### Sheets that contain indium, computed band gap, mean nearest-neighbour distance and layer spacing

The table lists the band gap, mean nearest-neighbour distance and layer spacing of 7 sheets that contain indium, calculated with HSE06+D3 in VASP 6.6.1.

| crystal | form | band gap (eV) | mean nearest-neighbour distance (Å) | layer spacing (Å) |
|---|---|---|---|---|
| In2TeSe | 2 layers | 1.548 | 2.7386 | 9.09 |
| AlIn2Se3 | 2 layers | 2.363 | 2.4925 | 8.55 |
| InS | 3 layers | 2.058 | 2.5176 | 8.35 |
| InGeTe3 | 2 layers | 1.468 | 2.6248 | 7.29 |
| InSiTe3 | 2 layers | 1.280 | 2.5614 | 7.27 |
| InBr3 | 3 layers | 3.990 | 2.6888 | 6.56 |
| InSbS | 2 layers | 2.175 | 2.6176 | 5.78 |

In2TeSe has the largest layer spacing in the table (9.09 Å), and InSbS has the smallest layer spacing (5.78 Å). Across these crystals, the band gap does not follow the layer spacing in any clear way.